We calculated the mean nearest-neighbour distance, ionisation energy, electron affinity and surface energy of 7 films that contain silicon. The method was PBEsol, and the program was SIESTA.

| crystal | crystal structure | film | mean nearest-neighbour distance (Å) | ionisation energy (eV) | electron affinity (eV) | surface energy (J/m²) |
|---|---|---|---|---|---|---|
| TiSiO4(100) | Cmmm | 9.4 Å | 1.784 | 7.5 | 6.850 | 1.1 |
| Si3C(11-20) | R3m | 3.4 Å | 1.934 | 5.0 | 4.369 | 1.0 |
| SiO2(100) | rutile | 4.2 Å | 1.708 | 8.8 | 4.351 | 1.5 |
| Si3N4(0001) | P6_3/m | 5.9 Å | 1.676 | 6.2 | 3.988 | 2.9 |
| SrAl2Si2(11-20) | P-3m1 | 8.4 Å | 2.608 | 3.4 | 3.077 | 1.0 |
| Sr2Si(010) | Pnma | 7.7 Å | 3.052 | 2.2 | 2.133 | 0.8 |
| Ba2Si(111) | antifluorite | 13.9 Å | 3.398 | 1.0 | 0.411 | 0.5 |

Of all crystals listed, TiSiO4(100) has the largest electron affinity (6.850 eV). Ba2Si(111) has the smallest electron affinity (0.411 eV). In this table, electron affinity and ionisation energy mostly rise together. A few crystals may depart from this. Compare TiSiO4(100) with SiO2(100). The electron affinity is 6.850 eV for TiSiO4(100) and 4.351 eV for SiO2(100). The ionisation energy, however, is 7.5 eV for TiSiO4(100) and 8.8 eV for SiO2(100), so that of TiSiO4(100) is lower.